Below are 6 films with (110) faces that contain silicon. Their maximum atomic spin moment and work function were calculated with r2SCAN. The program was the unnamed code. These calculations start from structures relaxed with PBE.

```
crystal            crystal structure                     film  max. spin moment of an atom (μB)  work function (eV)
NiMoSi(110)                        –  10 Å, Mo at the surface                             1.030                4.93
Fe3Si(110)                     Fm-3m                    5.9 Å                             2.825                4.71
Cr2Ni5Mo3Si5(110)                  –  10 Å, Cr at the surface                             3.484                4.61
MnAlNiSi(110)                  F-43m                    4.0 Å                             3.469                4.58
Mn2CoSi(110)                   F-43m                    4.0 Å                             3.913                4.24
GdScSi2(110)                    Amm2                    8.4 Å                             7.137                3.65
```

The work function and the maximum atomic spin moment tend to move in opposite directions. There may be exceptions. Not every pair follows the trend. For Cr2Ni5Mo3Si5(110), the work function is 4.61 eV and the maximum atomic spin moment is 3.484 μB. For MnAlNiSi(110), they are 4.58 eV and 3.469 μB. So Cr2Ni5Mo3Si5(110) has the larger work function but the larger maximum atomic spin moment. 3 crystals in the table contain nickel. Their mean maximum atomic spin moment is 2.661 μB. The mean for the others is 4.625 μB. The largest maximum atomic spin moment in the table belongs to GdScSi2(110), at 7.137 μB. The smallest belongs to NiMoSi(110), at 1.030 μB.